## Calculated density and volume per atom of crystals that contain nickel

The following table gives 10 crystals that contain nickel together with their density and volume per atom, as obtained from r2SCAN calculations run in VASP 6.6.1.

```
crystal       structure  density (g/cm³)  volume per atom (Å³)
In3Ni6CuAg2       P-6m2             8.57                15.753
Ni2SiGe          P2_1/c             7.19                12.594
Ni2PdRu2Si10        R3m             5.47                14.306
NiPdB            P4/mbm             9.50                10.254
NiAg2Sn          P4/nmm             9.82                16.623
Co2Ni2RuSi10       I4mm             5.22                13.100
TaNiB2             Pnma            11.44                 9.485
Al4CoNiPt2           Pm             9.69                13.188
ZrNiSi2          Pmc2_1             5.71                14.991
NiPd2Sn         Heusler            10.73                15.094
```

If you compare the density with the volume per atom crystal by crystal, no clear trend appears. Every density in this report comes from the mean atomic mass divided by the volume per atom. With the mass in u and the volume in Å³, the factor 1.6605 turns this into g/cm³. In volume per atom, Co2Ni2RuSi10 and Al4CoNiPt2 hardly differ (13.100 Å³ and 13.188 Å³). In density, on the other hand, they are clearly different (5.22 g/cm³ and 9.69 g/cm³). NiAg2Sn stands out with the largest volume per atom in the table (16.623 Å³), while the smallest volume per atom belongs to TaNiB2 (9.485 Å³).